The table below holds 14 crystals of space group I-4m2 that contain nitrogen. Its columns give the mean nearest-neighbour distance and density. The values come from calculations with PBEsol in VASP. Mean atomic mass needs no calculation of the crystal. The formula fixes it.

```
crystal     mean nearest-neighbour distance (Å)  density (g/cm³)  mean atomic mass (u)
AlIn2Sb2N                                  2.45             5.60                    86
LiTa2BiN4                                  2.19            11.39                    79
Zn4SbBr2N                                  2.36             6.04                    70
Ca4SbBr2N                                  2.69             3.65                    57
YScIn2N4                                   2.26             6.84                    52
SnSeSN2                                    2.11             5.55                    52
YGa2InN4                                   2.06             7.11                    50
Ga5In2N7                                   1.98             6.44                    48
Ga3As2N5                                   2.00             5.52                    43
TiSeSN2                                    2.07             4.41                    37
Al5In2N7                                   1.94             4.67                    33
Mg4AsNCl2                                  2.35             3.03                    32
Ti2Al3N3O4                                 1.92             3.65                    24
B7P2N5                                     1.65             3.36                    15
```

Ca4SbBr2N has the largest mean nearest-neighbour distance here, 2.69 Å. B7P2N5 has the smallest, 1.65 Å. The mean atomic mass and the mean nearest-neighbour distance tend to go together. A higher mean atomic mass mostly comes with a larger mean nearest-neighbour distance. Compare YGa2InN4 with Mg4AsNCl2. The mean atomic mass of YGa2InN4 is higher, 50 u against 32 u. But the mean nearest-neighbour distance of YGa2InN4 is smaller, 2.06 Å against 2.35 Å.